## Computed Debye temperature, minimum direct gap and density for crystals that contain oxygen

The table holds 16 crystals that contain oxygen. It lists their Debye temperature, minimum direct gap and density. The unnamed code was used to compute these with r2SCAN+rVV10. Mean atomic mass is taken from the formula. It is not part of the computed results.

```json
[
  {"crystal": "Ba2NbAlO6 (Fm-3m)", "mean atomic mass (u)": 49, "elastic Debye temperature (K)": 582.69, "minimum direct gap (eV)": 3.485, "density (g/cm³)": 6.478},
  {"crystal": "Y2Si2O7 (P2_1/c)", "mean atomic mass (u)": 31, "elastic Debye temperature (K)": 570.08, "minimum direct gap (eV)": 5.613, "density (g/cm³)": 4.081},
  {"crystal": "Ca2PbO4 (Pbam)", "mean atomic mass (u)": 50, "elastic Debye temperature (K)": 437.21, "minimum direct gap (eV)": 2.206, "density (g/cm³)": 6.105},
  {"crystal": "MgHf2ZnO6 (R3)", "mean atomic mass (u)": 54, "elastic Debye temperature (K)": 435.63, "minimum direct gap (eV)": 5.212, "density (g/cm³)": 7.907},
  {"crystal": "ZrGePb2O6 (Amm2)", "mean atomic mass (u)": 67, "elastic Debye temperature (K)": 339.29, "minimum direct gap (eV)": 3.027, "density (g/cm³)": 8.281},
  {"crystal": "Ba3BPO3 (P6_3/mmc)", "mean atomic mass (u)": 63, "elastic Debye temperature (K)": 301.53, "minimum direct gap (eV)": 1.944, "density (g/cm³)": 4.726},
  {"crystal": "ScTaO4 (Pnc2)", "mean atomic mass (u)": 48, "elastic Debye temperature (K)": 497.71, "minimum direct gap (eV)": 4.138, "density (g/cm³)": 6.945},
  {"crystal": "InBO3 (R-3c)", "mean atomic mass (u)": 35, "elastic Debye temperature (K)": 572.80, "minimum direct gap (eV)": 4.083, "density (g/cm³)": 5.542},
  {"crystal": "YAlO3 (cubic perovskite)", "mean atomic mass (u)": 33, "elastic Debye temperature (K)": 821.73, "minimum direct gap (eV)": 4.006, "density (g/cm³)": 5.490},
  {"crystal": "ZnO (wurtzite)", "mean atomic mass (u)": 41, "elastic Debye temperature (K)": 390.47, "minimum direct gap (eV)": 1.192, "density (g/cm³)": 5.773},
  {"crystal": "BaHgO2 (R-3m)", "mean atomic mass (u)": 92, "elastic Debye temperature (K)": 137.13, "minimum direct gap (eV)": 2.998, "density (g/cm³)": 6.569},
  {"crystal": "In2O3 (R-3)", "mean atomic mass (u)": 56, "elastic Debye temperature (K)": 431.69, "minimum direct gap (eV)": 1.821, "density (g/cm³)": 6.924},
  {"crystal": "MgTiO3 (R3c)", "mean atomic mass (u)": 24, "elastic Debye temperature (K)": 743.05, "minimum direct gap (eV)": 4.058, "density (g/cm³)": 3.945},
  {"crystal": "Sr2HfPbO6 (Fm-3m)", "mean atomic mass (u)": 66, "elastic Debye temperature (K)": 450.59, "minimum direct gap (eV)": 3.340, "density (g/cm³)": 7.596},
  {"crystal": "Y2Si2O7 (P2_1/m)", "mean atomic mass (u)": 31, "elastic Debye temperature (K)": 558.02, "minimum direct gap (eV)": 6.040, "density (g/cm³)": 4.106},
  {"crystal": "MgSiO3 (R3c)", "mean atomic mass (u)": 20, "elastic Debye temperature (K)": 1023.32, "minimum direct gap (eV)": 6.582, "density (g/cm³)": 4.008}
]
```

The mean atomic mass mostly falls as the Debye temperature grows. A few crystals may break this pattern. An exception: Sr2HfPbO6 has a Debye temperature of 450.59 K, above the 390.47 K of ZnO. Its mean atomic mass, 66 u, is higher than the 41 u of ZnO. MgSiO3 has the highest Debye temperature in the table, at 1023.32 K. BaHgO2 has the lowest, at 137.13 K.